Here, 17 crystals that contain lead are listed with their density, effective hole mass, band gap and volume per atom. Each value was computed with WC in SIESTA.

| crystal | density (g/cm³) | hole mass (mₑ) | band gap (eV) | volume per atom (Å³) |
|---|---|---|---|---|
| BaZr2PbO6 (Amm2) | 7.084 | 1.6 | 3.33 | 14.6 |
| HfPbO2F2 (R3m) | 9.235 | 3.1 | 3.28 | 13.7 |
| SrZr2PbO6 (Cmmm) | 6.847 | 0.5 | 2.92 | 13.9 |
| CsPbF3 (cubic perovskite) | 5.821 | 0.3 | 2.76 | 22.7 |
| MgPb2Br6 (P-3m1) | 5.580 | 1.4 | 2.61 | 30.4 |
| TiSnPb2O6 (R3m) | 8.579 | 0.7 | 2.51 | 13.1 |
| Sr2ZrPbO6 (Fm-3m) | 6.417 | 1.3 | 2.27 | 14.7 |
| BaTi2PbO6 (Amm2) | 7.058 | 0.6 | 1.72 | 12.6 |
| HfTiPb2O6 (P4/mmm) | 9.322 | 0.4 | 1.65 | 13.1 |
| Sr2TiPbO6 (Fm-3m) | 6.483 | 1.2 | 1.62 | 13.5 |
| MgPbS2 (R3m) | 4.311 | 0.7 | 1.21 | 28.5 |
| HgPbS2 (P3m1) | 6.652 | 0.7 | 0.83 | 29.5 |
| SnPb5Te6 (C2/m) | 7.944 | 0.1 | 0.47 | 33.5 |
| ZnPbSeS (R3m) | 5.939 | 0.4 | 0.39 | 26.8 |
| Ba2TiPbO6 (P4/mmm) | 7.286 | 1.2 | 0.38 | 14.3 |
| Hg3PbTe4 (P-43m) | 7.477 | 1.0 | 0.31 | 36.6 |
| BaSrPb2O6 (Imm2) | 7.772 | 2.2 | 0.30 | 15.7 |

Among these crystals, the effective hole mass is largest for HfPbO2F2, with 3.1 mₑ. It is smallest for SnPb5Te6, with 0.1 mₑ. Knowing the band gap of a crystal in this table does not help much to guess its effective hole mass. The band gap of BaZr2PbO6 (3.33 eV) is almost equal to that of HfPbO2F2 (3.28 eV). Yet the effective hole mass differs clearly, with 1.6 mₑ for BaZr2PbO6 and 3.1 mₑ for HfPbO2F2.